For 10 crystals that contain oxygen, the table lists the density and longitudinal speed of sound as computed with PBEsol. I ran all calculations in Quantum ESPRESSO.

| crystal | structure | density (g/cm³) | longitudinal speed of sound (km/s) |
|---|---|---|---|
| RuSiO4 | I4_1md | 5.9 | 9.120 |
| CaMgC2O6 | R-3 | 2.9 | 7.357 |
| ZrO2 | P2_1/c | 5.9 | 7.197 |
| AlInO3 | R3c | 6.2 | 7.174 |
| BaSrTiSnO6 | F-43m | 6.2 | 6.968 |
| BaMg3O4 | Pm-3m | 4.2 | 6.819 |
| Ta2Cd2O7 | Fd-3m | 8.3 | 5.850 |
| Na6SO5 | P3 | 2.5 | 4.984 |
| SrAuO2 | P4/mmm | 8.9 | 4.473 |
| SnO2 | I-42d | 3.8 | 2.309 |

No consistent trend links the longitudinal speed of sound to the density among these crystals. I find the highest density for SrAuO2 and the lowest for Na6SO5, at 8.9 g/cm³ and 2.5 g/cm³ respectively.